# Calculated surface energy, ionisation energy and minimum direct gap for films with (10-11) faces

Below you will find surface energy, ionisation energy and minimum direct gap of 15 films with (10-11) faces. The numbers come from PBEsol calculations run in the unnamed code.

```
crystal          crystal structure    film  surface energy (J/m²)  ionisation energy (eV)  minimum direct gap (eV)
SrTa2O6(10-11)               P-31m  10.4 Å                   0.72                     7.2                    4.384
TiZnO3(10-11)                  R-3   4.2 Å                   0.75                     6.3                    3.143
CdTiO3(10-11)                  R-3  17.3 Å                   1.08                     6.3                    2.894
Sc6TeO12(10-11)                R-3  11.8 Å                   1.45                     6.2                    2.821
Hf2CN4(10-11)                P-3m1  11.3 Å                   1.00                     5.6                    2.794
KSbO3(10-11)                   R-3   4.5 Å                   0.58                     5.7                    2.604
MgGeO3(10-11)                  R-3   8.2 Å                   1.70                     5.9                    2.406
CaSnO3(10-11)                  R-3   9.1 Å                   1.34                     5.1                    2.251
ZnGeO3(10-11)                  R-3  16.5 Å                   1.44                     7.1                    1.711
SrMg2As2(10-11)              P-3m1   6.8 Å                   0.55                     3.9                    1.531
Mg3P2(10-11)                 P-3m1  12.5 Å                   1.03                     5.6                    1.359
CaMg2Sb2(10-11)              P-3m1  14.2 Å                   0.81                     4.9                    1.004
In2O3(10-11)                  R-3c   9.1 Å                   1.54                     6.6                    0.982
Sc2O3(10-11)                 P-3m1  10.3 Å                   2.03                     2.7                    0.839
BaCd2As2(10-11)              P-3m1  13.9 Å                   0.71                     4.3                    0.410
```

For surface energy, the range runs from 0.55 J/m² for SrMg2As2(10-11) up to 2.03 J/m² for Sc2O3(10-11). We could not find any clear link between surface energy and minimum direct gap in these results.